### Calculated change in volume per atom and distance to the site's neighbours of point defects in crystals that contain aluminium

The following table contains the change in volume per atom and distance to the site's neighbours of 16 point defects in crystals that contain aluminium. These values were obtained by calculation with PBEsol, run in VASP.

```
crystal,crystal structure,defect,change in volume (%),mean distance to neighbours (Å)
Cr2Al,I4/mmm,11.1% Si,-1.10,2.6771
AlIn2Sb2As,P3m1,25% Cd,-0.80,2.6886
MnAl2Te4,I-42m,"Ga-doped, cell of 28 atoms",-0.64,2.6753
AlGaSbAs,P3m1,"Zn-doped, cell of 48 atoms",-0.37,2.5338
Al2Pd,antifluorite,25% Pt,-0.05,2.5479
AlGaInP3,P3m1,"Sn-doped, cell of 24 atoms",0.42,2.5240
AlGaIn2Sb4,P-4m2,"Ge-doped, cell of 32 atoms",0.80,2.7237
AlGa2Sb2As,Cmc2_1,12.5% Te,0.85,2.7297
MgAl3,Cmmm,"Sn-doped, cell of 32 atoms",0.85,2.9632
Al2Ga2SbAs3,Fmm2,"Cd-doped, cell of 32 atoms",0.93,2.6228
Al2GaInSb4,P3m1,"Pb-doped, cell of 32 atoms",1.06,2.9027
Sc4AlN5,I4/m,"Cd-doped, cell of 30 atoms",1.07,2.3346
Al8AsP7,Cm,12.5% Sn,1.78,2.5832
AlBiO3,R3c,12.5% Sn,3.28,2.0393
AlInAs2,P-3m1,12.5% Sn,3.79,2.9582
MgAl2O4,Imma,12.5% F,5.08,2.1998
```

Knowing the distance to the site's neighbours of a crystal in this table gave little indication of its change in volume per atom. No crystal in the table exceeded MgAl2O4 with 12.5% F in change in volume per atom (5.08 %), and none fell below Cr2Al with 11.1% Si (-1.10 %). With almost the same distance to the site's neighbours (2.9632 Å against 2.9582 Å), Sn-doped MgAl3 and AlInAs2 with 12.5% Sn still differed markedly in change in volume per atom (0.85 % against 3.79 %).